**Calculated formation energies of crystals that contain barium**

For 13 crystals that contain barium, the formation energies were calculated with PBEsol, using ABINIT. The table collects the results. The column of mean atomic masses is derived from the formulas rather than computed.

| crystal | mean atomic mass (u) | formation energy (eV/atom) |
|---|---|---|
| Ba2AlSbO6 (Fm-3m) | 51.9 | -2.525 |
| Ba2TiSnO6 (Amm2) | 53.7 | -2.741 |
| Ba3SrNb2O9 (P-3m1) | 55.3 | -2.977 |
| BaCaW2O8 (I-4) | 56.1 | -2.671 |
| Ba2HfTiS6 (Fm-3m) | 69.3 | -1.796 |
| Ba2SrHf3O9 (Cmmm) | 69.4 | -3.444 |
| BaSrPb2O6 (Imm2) | 73.5 | -1.744 |
| BaHf2PbO6 (Pmm2) | 79.8 | -3.025 |
| Ba2SO (Pmma) | 80.7 | -2.219 |
| Ba2ScNbSe6 (Fm-3m) | 88.6 | -1.446 |
| Ba2HfTiSe6 (Fm-3m) | 97.5 | -1.515 |
| BaAu5 (P6/mmm) | 187.0 | -0.427 |
| BaPb3 (Cu3Au type) | 189.7 | -0.403 |

The highest formation energy belongs to BaPb3 (-0.403 eV/atom), the lowest formation energy to Ba2SrHf3O9 (-3.444 eV/atom). There is a tendency for the mean atomic mass to be higher in crystals whose formation energy is higher. Ba2AlSbO6 and Ba2SrHf3O9 go against the tendency. With -2.525 eV/atom against -3.444 eV/atom, the formation energy of Ba2AlSbO6 is higher, while its mean atomic mass, 51.9 u, is lower than that of Ba2SrHf3O9, 69.4 u. The trend also fails for BaCaW2O8 relative to BaHf2PbO6. Although its formation energy is higher (-2.671 eV/atom versus -3.025 eV/atom), BaCaW2O8 has a mean atomic mass of 56.1 u, which is lower than the 79.8 u of BaHf2PbO6. For the formation energy, the mean is -2.668 eV/atom over the 8 crystals that contain oxygen and -1.117 eV/atom over all others.